Using PBE in Quantum ESPRESSO, ionisation energy, electron affinity and surface energy were calculated for 8 films with (11-20) faces, and the table gives the results.

```
crystal          crystal structure    film  ionisation energy (eV)  electron affinity (eV)  surface energy (J/m²)
MgZnTe2(11-20)                P3m1  13.4 Å                   5.504                    3.61                   0.22
AlAgO2(11-20)                 R-3m   4.4 Å                   5.303                    3.82                   1.21
HgGeAsN(11-20)                P3m1   7.7 Å                   5.182                    4.25                   0.27
Ga5SbAs4(11-20)                R3m   4.1 Å                   5.133                    3.78                   0.39
Pb2TeSe(11-20)                R-3m   4.5 Å                   4.820                    3.46                   0.17
NaSbSeS(11-20)                 R3m   8.1 Å                   4.509                    3.02                   0.18
Sc2SeC(11-20)                  R3m   7.6 Å                   3.897                    2.92                   0.67
BaCd2Sb2(11-20)              P-3m1   9.7 Å                   3.808                    3.14                   0.39
```

The ionisation energy is highest for MgZnTe2(11-20) (5.504 eV) and lowest for BaCd2Sb2(11-20) (3.808 eV). The electron affinity and the ionisation energy tend to rise together: a crystal whose electron affinity is larger usually has a higher ionisation energy. Against the trend, the ionisation energy of HgGeAsN(11-20) (5.182 eV) is lower than that of MgZnTe2(11-20) (5.504 eV), even though the electron affinity of HgGeAsN(11-20) is larger, 4.25 eV against 3.61 eV. On average, the ionisation energy is 4.409 eV for the 3 crystals that contain selenium and 4.986 eV for the others.